# Calculated band gap and ionisation energy for single layers

Calculated here with RPBE in SIESTA: band gap and ionisation energy of 15 single layers, one row per crystal.

```
crystal       band gap (eV)  ionisation energy (eV)
CdPb3O4                 2.3                   3.865
SnSe                    1.0                   4.224
SnS                     1.2                   4.375
BSb                     0.4                   4.393
MoTe2                   1.0                   4.792
BAs                     0.9                   4.823
BP                      1.0                   5.058
TaReS4                  1.1                   5.478
PtSe2                   1.3                   5.554
Bi2Sb4Te3Se6            0.7                   5.600
CrI3                    1.1                   5.642
BN                      4.5                   5.831
Sn2Se3S                 0.9                   6.033
CrBr3                   1.4                   6.213
CrCl3                   1.7                   6.670
```

Looking down the ionisation energy column, the values run from 3.865 eV for CdPb3O4 to 6.670 eV for CrCl3. Across these crystals, band gap and ionisation energy do not follow each other in any evident way. Those that contain chromium, 3 in number, average an ionisation energy of 6.175 eV. For the other crystals the mean is 5.002 eV.